### Crystals that contain selenium: band gaps

The following table collects calculated band gaps for 9 crystals that contain selenium. We obtain them with evGW0@r2SCAN in VASP 6.6.1. The crystal structures come from an earlier relaxation with r2SCAN. The mean atomic mass in the table follows from the formula rather than from the calculations.

```
crystal           mean atomic mass (u)  band gap (eV)
InCuSeS (Cc)                     72.35          0.379
Ag6AsPSe8 (Pm)                   86.56          1.020
PtSnSe4 (Imma)                  104.95          1.095
BeCd3Se4 (P-43m)                 82.77          2.205
AlCu2BSe4 (I-4)                  60.10          2.374
Zn2CdSeS2 (P3m1)                 64.38          2.553
Al2TeSe4 (I4/m)                  71.06          2.701
SiSe2 (C222_1)                   62.01          3.373
LiGaSe2 (I-42d)                  58.65          3.908
```

The smallest band gap belongs to InCuSeS (0.379 eV), the largest band gap to LiGaSe2 (3.908 eV). When we move to crystals whose band gap is larger, the mean atomic mass mostly becomes lower. PtSnSe4 runs against this tendency: its band gap is larger than that of InCuSeS (1.095 eV against 0.379 eV), yet its mean atomic mass is higher (104.95 u against 72.35 u). Another exception comes from Al2TeSe4 and AlCu2BSe4. The band gap of Al2TeSe4 is larger (2.701 eV versus 2.374 eV), yet Al2TeSe4 has a higher mean atomic mass than AlCu2BSe4, with 71.06 u compared with 60.10 u.